Below, the elastic constant C12, shear modulus and volume per atom of 11 crystals of space group P4/mmm are shown. These values were obtained from PET-OMat-S calculations in UPET 0.3.1.

| crystal | C12 (GPa) | shear modulus (GPa) | volume per atom (Å³) |
|---|---|---|---|
| ZnAl3Co12 | 163 | 47.7 | 11.44 |
| MnCrTl2Cl6 | 26 | 15.7 | 25.39 |
| Al2CuAg | 58 | 20.1 | 15.17 |
| Al6CuPt | 85 | 18.3 | 15.06 |
| ZnAl3Ni4 | 141 | 58.6 | 12.02 |
| Mg6Zn2AlN | 9 | 10.1 | 21.60 |
| Fe5Co2PdPt2 | 104 | 78.2 | 12.96 |
| SrHfBi6 | 43 | 6.3 | 30.64 |
| TaCrN2 | 255 | 101.2 | 9.94 |
| MnFe2Ni3 | 19 | 77.2 | 11.31 |
| NiPt2Os | 219 | 107.2 | 14.17 |

The shear modulus and the elastic constant C12 tend to rise together. A higher shear modulus is mostly found with a higher elastic constant C12. One exception is MnFe2Ni3 compared with Al6CuPt: MnFe2Ni3 has the higher shear modulus of the two (77.2 GPa against 18.3 GPa), yet its elastic constant C12 is lower (19 GPa against 85 GPa). At the top of the range in elastic constant C12 stands TaCrN2, with 255 GPa. At the bottom stands Mg6Zn2AlN, with 9 GPa.